This table brings together the density of states near the Fermi level and maximum shift of a host atom of 11 point defects in crystals that contain platinum. The numbers come from calculations with r2SCAN in the unnamed code.

```
crystal     crystal structure                                                             defect  DOS within 0.4 eV of the Fermi level (states/eV per atom)  max. shift of a host atom (Å)
PtBi2                    P31m                         Bi vacancy (site 1 of 3), cell of 26 atoms                                                      0.401                            0.1
Ga3Pt2                  P-3m1                                  Ga interstitial, cell of 31 atoms                                                      0.227                            0.3
Nb2PtIrMo4                 Pm                  Mo-on-Nb antisite (site 2 of 2), cell of 32 atoms                                                      0.971                            0.1
BaPtSi3                  I4mm                                  Pt interstitial, cell of 26 atoms                                                      0.296                            0.8
Pt3Sn4                   R-3m                         Sn vacancy (6-fold site), cell of 27 atoms                                                      0.341                            0.1
Pd5PtSi2Ge                 Pm                  Ge-on-Pd antisite (site 5 of 5), cell of 27 atoms                                                      0.242                            0.2
CoNiPt2Si4                 Pm  Co-on-Pt antisite (next to 2 Co, 2 Pt and 6 Si), cell of 32 atoms                                                      0.258                            0.1
MgNbPt2                P4/mmm                                   H interstitial, cell of 33 atoms                                                      0.388                            0.1
Pt2W                     Immm                                 Pt-on-W antisite, cell of 27 atoms                                                      0.579                            0.0
PdPt3Si4                   Pm                  Pd-on-Si antisite (site 3 of 4), cell of 32 atoms                                                      0.200                            0.3
Be12Pt                 I4/mmm                         Be vacancy (site 1 of 3), cell of 51 atoms                                                      0.137                            0.3
```

As a rule, though not without exceptions, a crystal with a higher density of states near the Fermi level in this table has a smaller maximum shift of a host atom. An exception to this trend shows up with the Pt interstitial in BaPtSi3 and the Ga interstitial in Ga3Pt2. Although the Pt interstitial in BaPtSi3 has the higher density of states near the Fermi level of the two (0.296 states/eV per atom against 0.227 states/eV per atom), its maximum shift of a host atom is larger, at 0.8 Å against 0.3 Å. The density of states near the Fermi level spans from 0.137 states/eV per atom for the Be vacancy in Be12Pt up to 0.971 states/eV per atom for the Mo-on-Nb antisite in Nb2PtIrMo4.